I ran 14 crystals of space group P4mm through the unnamed code at the r2SCAN level. The table gives their density of states near the Fermi level, bulk modulus and elastic constant C11.

| crystal | DOS within 0.2 eV of the Fermi level (states/eV per atom) | bulk modulus (GPa) | C11 (GPa) |
|---|---|---|---|
| WMoSi2Ge2 | 0.10 | 203 | 394.7 |
| TaWSi2Ge2 | 0.22 | 192 | 331.6 |
| Al3CoNiRu | 0.35 | 194 | 319.3 |
| ZrHfTi2N4 | 0.38 | 264 | 498.8 |
| TaCuW2 | 0.39 | 251 | 387.6 |
| ZrTi2NbN4 | 0.40 | 283 | 497.1 |
| TiMoGe2 | 0.45 | 161 | 254.1 |
| TaAlNiIr | 0.53 | 233 | 373.3 |
| TiAlCu2 | 0.58 | 139 | 169.0 |
| TiTaAlRh | 0.62 | 169 | 342.1 |
| TaAlNiCu | 0.67 | 182 | 223.8 |
| AlCuIrRu | 0.80 | 234 | 343.1 |
| PtRhIr2 | 1.01 | 321 | 592.1 |
| TiTaAlRu | 1.07 | 159 | 324.1 |

For density of states near the Fermi level, TiTaAlRu is at the top with 1.07 states/eV per atom. WMoSi2Ge2 is at the bottom with 0.10 states/eV per atom. In this set, density of states near the Fermi level and bulk modulus look unrelated. Group the crystals by whether they contain tungsten. The 3 that do have a mean density of states near the Fermi level of 0.24 states/eV per atom. The others come to 0.62 states/eV per atom. The bulk modulus is almost equal for TiMoGe2 (161 GPa) and TiTaAlRu (159 GPa). The density of states near the Fermi level is not. It is 0.45 states/eV per atom for TiMoGe2 and 1.07 states/eV per atom for TiTaAlRu.